### Distance to the site's neighbours and change in volume per atom in point defects in crystals that contain aluminium, calculated values

The table lists 8 point defects in crystals that contain aluminium. For each crystal it gives the distance to the site's neighbours and change in volume per atom. All values were calculated with PBEsol in VASP 6.6.1.

| crystal | crystal structure | defect | mean distance to neighbours (Å) | change in volume (%) |
|---|---|---|---|---|
| Zn3AlInO6 | R3m | 16.7% Cl | 2.5931 | 13.06 |
| CrAl2FeCo4 | R-3m | 25% Cd | 2.5511 | 3.05 |
| MgAl2O4 | Imma | 6.25% F | 2.1164 | 2.96 |
| Ta2AlC | P6_3/mmc | Cd-doped, cell of 32 atoms | 2.9859 | 0.94 |
| AlIn3AsP3 | P3m1 | 16.7% Si | 2.5792 | 0.88 |
| Nb4Al2CN | P-3m1 | Ta-doped, cell of 32 atoms | 2.1511 | -0.07 |
| BaAl2In2 | Imm2 | 10% Si | 2.7460 | -0.39 |
| Al6Sb3As2P | P31m | Zn-doped, cell of 36 atoms | 2.5347 | -0.68 |

There is no clear trend of the distance to the site's neighbours with the change in volume per atom in this table. The largest distance to the site's neighbours belongs to Cd-doped Ta2AlC, with 2.9859 Å. The smallest belongs to MgAl2O4 with 6.25% F, with 2.1164 Å.